Crystals of space group P3m1 that contain antimony: mean nearest-neighbour distance and density

The table gives calculated values of the mean nearest-neighbour distance and density for 6 crystals of space group P3m1 that contain antimony. The calculations were done in the unnamed code with PBEsol.

| crystal | mean nearest-neighbour distance (Å) | density (g/cm³) |
|---|---|---|
| SrCd2BiSb | 3.00 | 6.986 |
| SrMgCdBiSb | 2.99 | 6.069 |
| GaIn5Sb6 | 2.78 | 5.654 |
| SrMg2BiSb | 2.99 | 5.090 |
| AlInSbAs | 2.56 | 4.915 |
| GaAlSb2 | 2.65 | 4.899 |

The highest density is found for SrCd2BiSb and the lowest for GaAlSb2, with values of 6.986 g/cm³ and 4.899 g/cm³. Crystals with a higher density mostly have a larger mean nearest-neighbour distance as well, although this is a tendency and not a strict rule.

GaIn5Sb6 departs from this tendency: its density is higher than that of SrMg2BiSb (5.654 g/cm³ against 5.090 g/cm³), yet its mean nearest-neighbour distance is smaller (2.78 Å against 2.99 Å). For the crystals that contain strontium, 3 in total, the mean density is 6.048 g/cm³. For the rest it is 5.156 g/cm³. Calculations of this kind say nothing about whether all of these crystals can be made, and a few of them are known only on paper.